Band gap and effective hole mass of 13 crystals of three elements, from PBEsol calculations in SIESTA 5.4.2. Geometries come from a relaxation with r2SCAN.

```
crystal    structure  band gap (eV)  hole mass (mₑ)
ScAlO3           R3c            4.6             1.1
MgZnO2          P3m1            2.4             1.2
LiGaO2        Pna2_1            3.3             1.1
Ca3SiSe         Imma            0.4             0.6
Mg2VO3          Immm            1.0             2.3
HfGeO4        P2_1/c            2.5             1.8
Cs4Au6S5        P31m            2.3             2.8
SnSiO4            P2            2.2             4.4
Hf2SnO6        P-3m1            2.6             0.9
MnIn2F4       I4/mmm            0.4             1.2
Hf2TiO6        P-3m1            1.8             0.7
AlB5O           C2/m            0.7             0.4
Ta8Ag2O21       C2/m            2.3             2.9
```

SnSiO4 has the largest effective hole mass (4.4 mₑ), and AlB5O has the smallest effective hole mass (0.4 mₑ). Between effective hole mass and band gap there is no clear trend in these data.